This table covers 13 crystals of four elements. Its columns hold the minimum direct gaps, which we obtain from revPBE calculations in FLEUR MaX-R8.1. The structures come from an earlier relaxation with PBEsol. The column of mean atomic mass needs no calculation. We read it off the formula.

```
crystal     structure  mean atomic mass (u)  minimum direct gap (eV)
CaMg2BiAs        P3m1                  74.5                     0.68
SrGaSnH          P3m1                  69.3                     0.70
Ba2ZrSnO6      P4/mmm                  58.1                     2.68
KLiBi2O6          R32                  56.0                     0.30
Cs2NaAlCl6      Fm-3m                  52.8                     4.36
GaInCdO4          R3m                  51.6                     0.86
Ba2ZrTiO6      P4/mmm                  51.0                     2.07
InGaZnO4          R3m                  44.8                     1.37
Y6ScAlN8         C2/m                  44.8                     0.56
Sr2TiSnO6      P4/mmm                  43.8                     2.40
BaSrTi2O6       Fm-3m                  41.7                     1.89
YSc4InN6           Pm                  39.0                     0.57
MgFePbH6        F-43m                  32.6                     0.75
```

Of all entries, Cs2NaAlCl6 shows the largest minimum direct gap (4.36 eV), while KLiBi2O6 shows the smallest minimum direct gap (0.30 eV). We see no clear link between the mean atomic mass and the minimum direct gap here. Such calculations say nothing about whether each crystal can be made. Some of the crystals listed exist only on paper.